### Calculated effective electron mass, lattice parameter a and band gap of crystals of space group P-3m1

For 7 crystals of space group P-3m1 we compute the effective electron mass, lattice parameter a and band gap with OFR2, using VASP 6.6.1, and collect the results in the table below.

| crystal | electron mass (mₑ) | a (Å) | band gap (eV) |
|---|---|---|---|
| AlGaAg2O4 | 0.39 | 2.93 | 1.1 |
| Sr2CaO3 | 0.52 | 3.55 | 3.4 |
| MgPb2SeS2 | 0.27 | 4.03 | 0.4 |
| CdPb2SeS2 | 0.26 | 4.11 | 0.7 |
| HgPb2SeS2 | 0.21 | 4.15 | 0.3 |
| Sr2CaSe3 | 0.39 | 4.31 | 2.3 |
| Sr2CaTe3 | 0.36 | 4.61 | 1.8 |

The effective electron mass spans a range from 0.21 mₑ for HgPb2SeS2 to 0.52 mₑ for Sr2CaO3. As a rule, though not without exception, the crystals with the larger band gap also show the larger effective electron mass. Compare CdPb2SeS2 with MgPb2SeS2. The band gap of CdPb2SeS2 is larger (0.7 eV against 0.4 eV), while its effective electron mass is smaller (0.26 mₑ against 0.27 mₑ). For the 3 crystals that contain lead, the effective electron mass averages 0.25 mₑ. The remaining crystals average 0.42 mₑ.